## Calculated work function and density of states near the Fermi level of films that contain gallium

The table below gives calculated values of the work function and density of states near the Fermi level for 8 films that contain gallium. All calculations used PBEsol as implemented in VASP.

```
crystal         crystal structure                     film  work function (eV)  DOS within 0.2 eV of the Fermi level (states/eV per atom)
Zr2Ga(101)                 I4/mcm                   10.5 Å                3.67                                                      1.023
BaGaAg2(11-20)               R-3m                    9.1 Å                3.39                                                      0.744
ZrGa3(100)                 I4/mmm                    3.9 Å                3.97                                                      0.735
Ti2GaSeS2(100)                 C2                    7.1 Å                3.85                                                      0.665
SrAl2Ga2(010)                Imm2                    6.7 Å                3.92                                                      0.527
Al4GaCo(001)                    –  13 Å, Ga at the surface                4.17                                                      0.473
TaGa3(100)                 I4/mmm                    9.5 Å                4.51                                                      0.432
Ga4In(100)                 P4/nbm                   11.4 Å                4.05                                                      0.426
```

A larger work function mostly goes together with a lower density of states near the Fermi level. Exceptions do occur. Zr2Ga(101) has a larger work function than BaGaAg2(11-20) (3.67 eV against 3.39 eV), yet its density of states near the Fermi level is higher (1.023 states/eV per atom against 0.744 states/eV per atom). The density of states near the Fermi level ranges from 0.426 states/eV per atom for Ga4In(100) to 1.023 states/eV per atom for Zr2Ga(101).